This table collects formation energy and net spin moment per atom for 8 crystals of space group C2, all obtained from PBE+U calculations in VASP.

<table>
<tr><th>crystal</th><th>formation energy (eV/atom)</th><th>net moment per atom (μB)</th></tr>
<tr><td>BaNa2Mn6O14</td><td>-1.90</td><td>0.783</td></tr>
<tr><td>BaCr2Bi2O7</td><td>-1.99</td><td>0.000</td></tr>
<tr><td>SrYCo4O7</td><td>-2.10</td><td>0.000</td></tr>
<tr><td>V4CoNiO12</td><td>-2.12</td><td>0.056</td></tr>
<tr><td>Ba4Fe6WO16</td><td>-2.29</td><td>0.000</td></tr>
<tr><td>Ca4Cr6ReO16</td><td>-2.40</td><td>0.037</td></tr>
<tr><td>Ca7CoPt2O12</td><td>-2.55</td><td>0.136</td></tr>
<tr><td>Sr3Ta2FeO9</td><td>-3.22</td><td>0.267</td></tr>
</table>

The net spin moment per atom does not follow the formation energy in any clear way here.